## Fermi velocity, mean nearest-neighbour distance and degree of spin polarisation near the Fermi level in crystals of three elements, calculated values

This table covers 9 crystals of three elements. It shows the Fermi velocity, mean nearest-neighbour distance and degree of spin polarisation near the Fermi level of each. The values were computed with LDA, using VASP 6.6.1.

```
crystal	structure	mean Fermi velocity (×10⁵ m/s)	mean nearest-neighbour distance (Å)	degree of spin polarisation (%)
MnNi2Sb	Heusler	4.72	2.56	6
NiMoSi	half-Heusler	2.01	2.38	7
MnGa2Co	Heusler	1.66	2.46	80
FePdB2	Amm2	2.71	1.97	15
MnSiSb2	P3m1	3.46	2.56	46
TiCo2Sn	Heusler	1.91	2.57	11
CrCo2Ge	Heusler	1.65	2.43	66
FeCo2Si	Heusler	2.08	2.38	66
ErNiSb	half-Heusler	0.51	2.68	92
```

The degree of spin polarisation near the Fermi level ranges from 6 % to 92 %. The low end is MnNi2Sb. The high end is ErNiSb. The degree of spin polarisation near the Fermi level mostly falls as the Fermi velocity grows. A few crystals may break this pattern. An exception: MnSiSb2 has a Fermi velocity of 3.46 ×10⁵ m/s, above the 2.01 ×10⁵ m/s of NiMoSi. Its degree of spin polarisation near the Fermi level, 46 %, is higher than the 7 % of NiMoSi.